Density and mean nearest-neighbour distance of crystals of space group C2/m that contain silicon

Here are 6 crystals of space group C2/m that contain silicon with their density and mean nearest-neighbour distance. The values were calculated with PBEsol, using VASP 6.6.1. Unlike the other columns, the mean atomic mass is simply worked out from the formula and is not a computed result.

\begin{tabular}{lrrr}
\hline
crystal & mean atomic mass (u) & density (g/cm³) & mean nearest-neighbour distance (Å) \\
\hline
TaWSi4 & 79.52 & 9.5 & 2.629 \\
NbWSi4 & 64.85 & 7.8 & 2.631 \\
VWSi4 & 57.85 & 7.4 & 2.556 \\
NbVSi4 & 42.70 & 5.2 & 2.577 \\
WSi2GeO8 & 36.72 & 6.6 & 1.825 \\
Si7C & 26.08 & 2.3 & 2.143 \\
\hline
\end{tabular}

As a rough guide, the crystals whose mean nearest-neighbour distance is larger are mostly also the ones whose mean atomic mass is higher. An example that does not fit is NbWSi4, whose mean nearest-neighbour distance of 2.631 Å is larger than the 2.629 Å of TaWSi4, while its mean atomic mass, at 64.85 u, is lower than the 79.52 u of TaWSi4. Take VWSi4 2.556 Å, NbWSi4 2.631 Å, TaWSi4 2.629 Å. Only one element is replaced each time, by the next one down the same group, yet the mean nearest-neighbour distance goes up at some steps and down at others.